### Maximum zone-centre phonon frequency without LO shift, volume per atom and minimum optical phonon frequency of crystals of space group P3m1

Using GPAW with PBE, we computed the maximum zone-centre phonon frequency without LO shift, volume per atom and minimum optical phonon frequency of 6 crystals of space group P3m1. The table gives the values. The mean atomic mass needed no calculation beyond the formula.

\begin{tabular}{lrrrr}
\hline
crystal & max. phonon at Γ, no LO shift (cm⁻¹) & mean atomic mass (u) & volume per atom (Å³) & min. optical phonon at Γ (cm⁻¹) \\
\hline
InAlN2 & 691.4 & 42.45 & 13.2 & 144.3 \\
AlGa2Sb2As & 343.2 & 80.81 & 28.0 & 42.7 \\
LaAgSeO & 283.0 & 85.44 & 24.0 & 42.7 \\
BeCd3Se2S2 & 504.1 & 71.04 & 24.6 & 33.7 \\
In3SbAs2 & 201.4 & 102.68 & 31.6 & 33.2 \\
InAuTe2 & 159.9 & 141.75 & 34.8 & 23.9 \\
\hline
\end{tabular}

At the top of the range for volume per atom was InAuTe2 with 34.8 Å³. At the bottom was InAlN2 with 13.2 Å³. In most cases, the crystals with the higher minimum optical phonon frequency showed the smaller volume per atom. The trend did not hold for AlGa2Sb2As and BeCd3Se2S2: AlGa2Sb2As had the higher minimum optical phonon frequency (42.7 cm⁻¹, against 33.7 cm⁻¹ for BeCd3Se2S2), but its volume per atom, 28.0 Å³, was larger than that of BeCd3Se2S2, 24.6 Å³. PBE typically overestimates volumes slightly, so its densities are slightly low.